The density and volume per atom given here for 12 crystals that contain chromium were obtained by calculation, using MACE-MPA-0 as implemented in MACE. The mean atomic mass in the table is not a result of the calculations. It follows directly from the chemical formula.

| crystal | structure | mean atomic mass (u) | density (g/cm³) | volume per atom (Å³) |
|---|---|---|---|---|
| Rb2KCrF6 | Fm-3m | 37.6 | 3.366 | 18.6 |
| CrWO6 | Pmma | 41.5 | 4.504 | 15.3 |
| CrW2MoO12 | Pmm2 | 44.2 | 5.185 | 14.2 |
| Cr4Al3 | I4/mmm | 41.3 | 5.264 | 13.0 |
| CrW3O12 | Pmmm | 49.7 | 5.889 | 14.0 |
| Cr2SnPbO8 | Immm | 46.5 | 6.537 | 11.8 |
| TaCrO4 | I-4m2 | 49.5 | 6.598 | 12.5 |
| MnCrB2 | P2/c | 32.1 | 6.618 | 8.1 |
| CrNi3 | Pmmn | 57.0 | 8.513 | 11.1 |
| CrAuO2 | R-3m | 70.2 | 9.147 | 12.8 |
| TaNbCr4 | P6_3mc | 80.3 | 9.494 | 14.0 |
| TaCrN2 | P-6 | 65.2 | 10.887 | 10.0 |

Crystals with a higher density mostly have a smaller volume per atom, though not in every case. Not every pair follows the trend. TaNbCr4, whose density is higher than that of Cr2SnPbO8 (9.494 g/cm³ versus 6.537 g/cm³), has a volume per atom of 14.0 Å³, which is larger than the 11.8 Å³ found for Cr2SnPbO8. Compared with Cr2SnPbO8, the crystal TaNbCr4 has a larger volume per atom but still a higher density. Its heavier atoms explain this: the mean atomic mass is 80.3 u for TaNbCr4 and 46.5 u for Cr2SnPbO8. Rb2KCrF6 has the largest volume per atom in this set, 18.6 Å³, while MnCrB2 has the smallest, 8.1 Å³.